### Point defects in crystals that contain titanium and their calculated change in volume per atom, distance to the site's neighbours and density of states near the Fermi level

For 8 point defects in crystals that contain titanium, the change in volume per atom, distance to the site's neighbours and density of states near the Fermi level were calculated with LAK, using VASP, and the results are collected in the table.

```
crystal    crystal structure    defect  change in volume (%)  mean distance to neighbours (Å)  DOS within 0.4 eV of the Fermi level (states/eV per atom)
TiNbPb2O6               Pmm2   8.33% N                  6.07                            2.134                                                      0.144
Ti3VC2N2                 R3m   12.5% S                  3.24                            2.356                                                      0.368
Zr2HfTiN4                R3m    25% Ta                 −1.65                            2.209                                                      0.360
HfTi5N6                 P2/m     20% W                  0.78                            2.188                                                      0.382
Ti4WC5                  R-3m     20% P                  9.35                            2.515                                                      0.337
Ti3AlC2             P6_3/mmc  16.7% Nb                  1.08                            2.178                                                      0.317
Ti2AlCu               P4/mmm    25% Pb                  3.93                            2.971                                                      0.964
Ti                       hcp  5.56% Ga                 −1.11                            2.898                                                      1.050
```

As a rule, where the density of states near the Fermi level is higher, the distance to the site's neighbours is larger too. The density of states near the Fermi level of HfTi5N6 with 20% W is higher than that of Ti4WC5 with 20% P, 0.382 states/eV per atom compared with 0.337 states/eV per atom, and still its distance to the site's neighbours is smaller: 2.188 Å for HfTi5N6 with 20% W, 2.515 Å for Ti4WC5 with 20% P. In the density of states near the Fermi level column, the top value is found for Ti with 5.56% Ga and the bottom value for TiNbPb2O6 with 8.33% N, 1.050 states/eV per atom and 0.144 states/eV per atom respectively.